The substitution energy, distance to the site's neighbours and change in volume per atom listed here for 11 germanium-doped crystals are calculated values. We obtained them with SevenNet-l3i5 in SevenNet 0.13.0.

<table>
<tr><th>crystal</th><th>crystal structure</th><th>defect</th><th>substitution energy (eV)</th><th>mean distance to neighbours (Å)</th><th>change in volume (%)</th></tr>
<tr><td>Hf2SiSnO8</td><td>I-4m2</td><td>Ge-doped, cell of 48 atoms</td><td>-1.7</td><td>1.7531</td><td>-1.65</td></tr>
<tr><td>NaBi2</td><td>cubic Laves</td><td>Ge-doped, cell of 24 atoms</td><td>0.1</td><td>3.0324</td><td>-2.55</td></tr>
<tr><td>CoNi3Si8</td><td>Pm-3m</td><td>Ge-doped, cell of 24 atoms</td><td>0.4</td><td>2.3698</td><td>0.85</td></tr>
<tr><td>CdSnO3</td><td>Pnma</td><td>Ge-doped, cell of 40 atoms</td><td>0.5</td><td>1.9751</td><td>-1.83</td></tr>
<tr><td>CuBS2</td><td>I-42d</td><td>Ge-doped, cell of 32 atoms</td><td>0.5</td><td>2.2622</td><td>3.85</td></tr>
<tr><td>ZnSnP2</td><td>P-4m2</td><td>Ge-doped, cell of 32 atoms</td><td>0.7</td><td>2.5411</td><td>0.81</td></tr>
<tr><td>GaAs</td><td>Pa-3</td><td>Ge-doped, cell of 32 atoms</td><td>0.7</td><td>2.5050</td><td>0.02</td></tr>
<tr><td>Al4AsP3</td><td>R3m</td><td>Ge-doped, cell of 32 atoms</td><td>1.4</td><td>2.4061</td><td>0.15</td></tr>
<tr><td>ZnAl2Se4</td><td>I-4</td><td>Ge-doped, cell of 35 atoms</td><td>1.9</td><td>2.4569</td><td>0.26</td></tr>
<tr><td>SiC</td><td>P6_3mc</td><td>Ge-doped, cell of 48 atoms</td><td>3.6</td><td>2.2604</td><td>2.99</td></tr>
<tr><td>TiO2</td><td>Fd-3m</td><td>Ge-doped, cell of 24 atoms</td><td>4.1</td><td>1.7514</td><td>-1.73</td></tr>
</table>

The substitution energy and the change in volume per atom do not follow each other in any clear way here. Averaging the substitution energy over the 3 crystals that contain tin gives -0.2 eV. The same average over the other crystals gives 1.6 eV. Ge-doped TiO2 has the highest substitution energy in the table, at 4.1 eV. The lowest substitution energy belongs to Ge-doped Hf2SiSnO8, at -1.7 eV. The defects are neutral. Their energies are given for atoms exchanged with the pure elements.